Calculations with SevenNet-l3i5 in SevenNet 0.13.0 have now been completed for 12 crystals of space group P4/mmm, and the table presents the resulting formation energy and elastic constant C12.

| crystal | formation energy (eV/atom) | C12 (GPa) |
|---|---|---|
| NaEuZn2 | -0.064 | 16.3 |
| Sr5AlIn4 | -0.354 | 24.9 |
| Sr2NbSbO6 | -2.325 | 47.7 |
| In2Pd | -0.363 | 50.4 |
| Nb4TlO5F | -2.072 | 76.0 |
| Ba2TaAlO6 | -2.937 | 99.8 |
| Ta2Al8NiCu | -0.142 | 106.3 |
| TaAl2Cu | -0.256 | 128.1 |
| BaTaAsO2 | -1.802 | 142.7 |
| Ti2RuMo | -0.528 | 151.4 |
| MnPt | -0.393 | 161.9 |
| Ta2MnFe | -0.237 | 188.0 |

No clear relation between formation energy and elastic constant C12 is apparent in this table. The values of elastic constant C12 are bounded by those of Ta2MnFe and NaEuZn2, at 188.0 GPa and 16.3 GPa respectively. Taking separately the 5 crystals that contain tantalum, one obtains a mean elastic constant C12 of 133.0 GPa. The other crystals give a mean of 75.5 GPa. The present calculations do not address whether all of these crystals can be made. Certain of them exist only on paper.